With PBE in FLEUR MaX-R8.1, the Fermi velocity and density of states near the Fermi level were calculated for 15 crystals of two elements. The table collects the results. Before these calculations, the crystal structures had been relaxed with PBEsol. No calculation is needed for the mean atomic mass, which follows from the formula alone.

| crystal | structure | mean Fermi velocity (×10⁵ m/s) | mean atomic mass (u) | DOS within 0.2 eV of the Fermi level (states/eV per atom) |
|---|---|---|---|---|
| SiC | WC type | 10.7 | 20.0 | 0.3 |
| Rh2P | antifluorite | 8.8 | 78.9 | 0.3 |
| BeAu | R-3m | 9.3 | 103.0 | 0.3 |
| SiGe | I-4m2 | 13.1 | 50.4 | 0.4 |
| AuHg3 | Cu3Au type | 9.6 | 199.7 | 0.4 |
| LiMg | R-3m | 8.7 | 15.6 | 0.4 |
| BiSb | NiAs type | 7.3 | 165.4 | 0.4 |
| InTl | R-3m | 12.1 | 159.6 | 0.5 |
| TiAg | P4/nmm | 4.1 | 77.9 | 0.6 |
| Al2Mo | CdI2 type | 4.3 | 50.0 | 0.6 |
| NbW | Cmmm | 7.7 | 138.4 | 0.6 |
| CaCd | CsCl type | 7.0 | 76.2 | 0.6 |
| TaGe | I4_1md | 2.4 | 126.8 | 0.9 |
| HfTi3 | Imm2 | 2.7 | 80.5 | 1.0 |
| VIr | P4/mmm | 4.6 | 121.6 | 1.1 |

Sorting by density of states near the Fermi level brings out a trend: the Fermi velocity is mostly lower where the density of states near the Fermi level is higher, even if not in every case. Not every pair follows this. InTl has a higher density of states near the Fermi level than Rh2P, 0.5 states/eV per atom against 0.3 states/eV per atom, yet its Fermi velocity is higher: 12.1 ×10⁵ m/s against 8.8 ×10⁵ m/s. Of all entries, SiGe has the highest Fermi velocity (13.1 ×10⁵ m/s) and TaGe the lowest (2.4 ×10⁵ m/s).